For 7 point defects in crystals that contain aluminium, the defect formation energy, outward shift of the neighbours and maximum shift of a host atom were calculated with PET-OMAD-S in UPET, and the table gathers the results.

```
crystal     crystal structure                                                                defect  defect formation energy (eV)  mean outward shift of neighbours (Å)  max. shift of a host atom (Å)
AlInSbN                  P3m1                                   Al-on-Sb antisite, cell of 36 atoms                           1.1                                 −0.08                            0.2
Al4CuRu                P4/mmm                                   Ru-on-Al antisite, cell of 24 atoms                           0.7                                 −0.16                            0.5
ScHf3Al12                P4mm                     Sc-on-Hf antisite (site 2 of 3), cell of 32 atoms                          −0.2                                  0.00                            0.0
AlGaBiAs                  R3m                                          Ga vacancy, cell of 27 atoms                           1.6                                 −0.23                            0.6
Al2Cu            antifluorite                                          Cu vacancy, cell of 47 atoms                           1.5                                 −0.04                            0.0
Al3InAsN3                P3m1  As vacancy, +3% biaxial strain in the (0001) plane, cell of 31 atoms                           0.6                                 −0.10                            0.5
AlGaIn4As6                 Cm                     Al-on-In antisite (site 3 of 4), cell of 24 atoms                          −0.4                                 −0.12                            0.1
```

At the top stands the Sc-on-Hf antisite in ScHf3Al12, whose outward shift of the neighbours of 0.00 Å is the largest in the table. At the other end lies the Ga vacancy in AlGaBiAs, at −0.23 Å. Sorting the table by maximum shift of a host atom reveals a broad trend: crystals with a larger maximum shift of a host atom mostly have a smaller outward shift of the neighbours. The rule does not hold for every pair. The Al-on-Sb antisite in AlInSbN has a larger maximum shift of a host atom than the Al-on-In antisite in AlGaIn4As6 (0.2 Å against 0.1 Å), yet a larger outward shift of the neighbours (−0.08 Å against −0.12 Å).

The defects are neutral, and their energies refer to atoms exchanged with the pure elements.